### Volumes per atom of crystals of space group C2/m

Values of volumes per atom were computed with PET-OMat-S in UPET for 9 crystals of space group C2/m. They are listed below. Values of the mean atomic mass follow from the composition and were not obtained from the calculations.

```
crystal,volume per atom (Å³),mean atomic mass (u)
Ti3Cr2N5,9.269,31.76
Nb3Mo2N5,10.706,54.07
TaNb3N4,11.041,64.46
TaMo3N4,10.274,65.60
Hf3TiN4,11.226,79.92
Cd2SeS,22.361,83.96
Au2As2P,22.121,114.95
Pb2TeSe,32.663,155.24
AgPt4,15.932,177.64
```

There is a tendency for the volume per atom to be larger in crystals whose mean atomic mass is higher. This does not hold for AgPt4 and Cd2SeS: AgPt4 has the higher mean atomic mass of the two, 177.64 u compared with 83.96 u, while its volume per atom of 15.932 Å³ is smaller than the 22.361 Å³ of Cd2SeS.